Here are 11 crystals that contain copper with their elastic constant C12, minimum optical phonon frequency, maximum zone-centre phonon frequency without LO shift and Young's modulus. Every value was computed with PET-OMAD-S, and the runs were done in UPET 0.3.1.

| crystal | structure | C12 (GPa) | min. optical phonon at Γ (cm⁻¹) | max. phonon at Γ, no LO shift (cm⁻¹) | Young's modulus (GPa) |
|---|---|---|---|---|---|
| InCuSn2P4 | I-4 | 58.1 | 70.9 | 340.0 | 81 |
| Al2Cu5Ag | R-3m | 97.1 | 65.1 | 275.1 | 79 |
| ZnCuAgSiS4 | I-4 | 67.1 | 63.8 | 488.2 | 75 |
| Cd3Cu3P4 | P-43m | 74.7 | 22.0 | 317.3 | 22 |
| CuSnP2 | I-42d | 78.4 | 66.3 | 335.9 | 34 |
| CuBS2 | I-42d | 94.9 | 102.3 | 650.8 | 162 |
| ZnAl4Cu | I422 | 57.4 | 113.8 | 304.3 | 94 |
| NaSc2CuTe4 | P4/mmm | 16.6 | -63.2 | 254.3 | 68 |
| CuRhO2 | R-3m | 117.3 | 127.6 | 694.5 | 101 |
| LuTlCu2 | Heusler | 77.2 | 104.3 | 147.5 | 83 |
| ZrZnCu2S4 | I-42m | 78.3 | 75.9 | 372.4 | 52 |

Sorting the table by minimum optical phonon frequency shows that the Young's modulus mostly increases along with it, in the sense that a higher minimum optical phonon frequency tends to go with a higher Young's modulus. An exception to this trend shows up with ZrZnCu2S4 and Al2Cu5Ag. Although ZrZnCu2S4 has the higher minimum optical phonon frequency of the two (75.9 cm⁻¹ against 65.1 cm⁻¹), its Young's modulus is lower, at 52 GPa against 79 GPa. At the top of the range, the Young's modulus of CuBS2 is highest, at 162 GPa. At the bottom sits Cd3Cu3P4, with 22 GPa. If a phonon frequency in this table is negative, read it as imaginary. In that case the structure is not stable as it stands.